For 14 crystals that contain aluminium, the cohesive energies were calculated with Hartree-Fock in VASP 6.6.1, and the results are collected in the table. All structures used here had previously been relaxed with r2SCAN. The mean atomic mass in the table is not a result of the calculations but follows directly from the chemical formula.

```
crystal      structure  cohesive energy (eV/atom)  mean atomic mass (u)
GaAlN2          Pmc2_1                      3.173                    31
Al2O3           Cmc2_1                      4.610                    20
LiAlO2             R3m                      3.743                    16
AlSbO3             R3m                      2.927                    39
AlCuO2            R-3m                      3.495                    31
LiAlO2            R-3m                      3.993                    16
Al3InN4          P-43m                      3.192                    31
BeAl2SiAs4       I-42m                      2.236                    49
Al2In2SbAs3       Amm2                      1.794                    79
AlAgO2            P3m1                      3.160                    42
AlInSbAs          P3m1                      1.724                    85
Al3InAs4          Pmm2                      2.121                    62
AlSb          P4_2/mnm                      1.792                    74
Al3InAs4          Amm2                      2.104                    62
```

Of the crystals in the table, Al2O3 has the highest cohesive energy at 4.610 eV/atom, and AlInSbAs has the lowest, at 1.724 eV/atom. On the whole, the crystals whose cohesive energy is higher are those whose mean atomic mass is lower.

One counterexample is Al2O3, whose cohesive energy of 4.610 eV/atom is higher than that of LiAlO2 (R3m) (3.743 eV/atom), although its mean atomic mass, 20 u, is higher than the 16 u of LiAlO2 (R3m). A mean cohesive energy of 3.655 eV/atom is found for the 6 crystals that contain oxygen, against 2.267 eV/atom for all other entries.